**Volume per atom and density in a set of crystals that contain sulfur**

The following table holds calculated values. It gives the volume per atom and density for 14 crystals that contain sulfur. The calculations used AM05 in SIESTA. Mean atomic mass comes directly from the formula. The calculations do not produce it.

```
crystal        structure  mean atomic mass (u)  volume per atom (Å³)  density (g/cm³)
Pb2SeS              R-3m                   131                 27.73             7.87
SrLuCuS3            Cmcm                    70                 20.52             5.70
ReTeS              F-43m                   115                 21.26             9.01
CdS            rock salt                    72                 19.85             6.04
Zn3Hg3TeSe2S3       P31m                    98                 24.74             6.60
Pb2TeS            P4/mmm                   144                 30.43             7.83
Hg3Pb3TeSe2S3       P31m                   134                 31.85             6.97
In4SeSO4           P-6m2                    63                 15.59             6.76
CdSO4             Pmn2_1                    35                 12.42             4.65
Zn4Te2SeS             Pm                    78                 25.05             5.20
Na2TaNbS6             R3                    51                 22.45             3.79
Zn6Se5S             P3m1                    68                 22.01             5.15
SnPb2Se2S           Immm                   121                 27.73             7.22
CdHgTeS             P3m1                   118                 29.46             6.66
```

Hg3Pb3TeSe2S3 has the largest volume per atom in the table, at 31.85 Å³. CdSO4 has the smallest, at 12.42 Å³. Crystals with a larger volume per atom mostly have a higher mean atomic mass as well. Na2TaNbS6 and CdS go against this tendency. The volume per atom of Na2TaNbS6 is larger, at 22.45 Å³ against 19.85 Å³. Yet its mean atomic mass is lower, at 51 u against 72 u. The mean volume per atom is 29.44 Å³ for the 4 crystals that contain lead. It is 21.34 Å³ for all other crystals.